**Computed outward shift of the neighbours, defect formation energy and maximum shift of a host atom for point defects in crystals that contain tungsten**

The table lists the outward shift of the neighbours, defect formation energy and maximum shift of a host atom of 11 point defects in crystals that contain tungsten, calculated with PET-OMAD-S+D3(BJ) in UPET.

| crystal | crystal structure | defect | mean outward shift of neighbours (Å) | defect formation energy (eV) | max. shift of a host atom (Å) |
|---|---|---|---|---|---|
| W2SeS3 | Pmn2_1 | S-on-Se antisite, cell of 24 atoms | −0.02 | −0.681 | 0.023 |
| W3MoSe2S6 | Cm | S-on-Se antisite (next to 3 W), cell of 36 atoms | −0.01 | −0.676 | 0.028 |
| WMo3S8 | P-6m2 | W-on-Mo antisite (site 2 of 2), cell of 48 atoms | 0.00 | 0.166 | 0.004 |
| WMoSe2S2 | P3m1 | W-on-Mo antisite, cell of 24 atoms | 0.00 | 0.268 | 0.006 |
| WMo3Se4S4 | P3m1 | Se vacancy (site 1 of 4), cell of 35 atoms | −0.02 | 3.082 | 0.042 |
| W4Te3Se5 | P3m1 | Se-on-W antisite (site 2 of 4), cell of 36 atoms | 0.12 | 3.205 | 0.244 |
| W4Se7S | P3m1 | Se vacancy (site 2 of 7), cell of 35 atoms | −0.01 | 3.296 | 0.041 |
| W2Mo2Se5S3 | Pm | S vacancy (site 1 of 3), cell of 23 atoms | −0.03 | 3.855 | 0.070 |
| W2Se3S | P3m1 | S vacancy, cell of 23 atoms | −0.04 | 3.982 | 0.041 |
| W2Mo2TeSe7 | P3m1 | W vacancy (site 2 of 2), cell of 35 atoms | −0.08 | 4.448 | 0.088 |
| WSeS | – | W vacancy, sheet, cell of 35 atoms | −0.05 | 4.983 | 0.070 |

Of all entries, the Se-on-W antisite in W4Te3Se5 has the largest maximum shift of a host atom, at 0.244 Å, and the W-on-Mo antisite in WMo3S8 the smallest maximum shift of a host atom, at 0.004 Å. A higher defect formation energy mostly goes with a larger maximum shift of a host atom, though not in every case. The trend does not hold for the S vacancy in W2Se3S and the Se-on-W antisite in W4Te3Se5, among others: the S vacancy in W2Se3S has the higher defect formation energy of the two (3.982 eV against 3.205 eV) but a smaller maximum shift of a host atom (0.041 Å against 0.244 Å).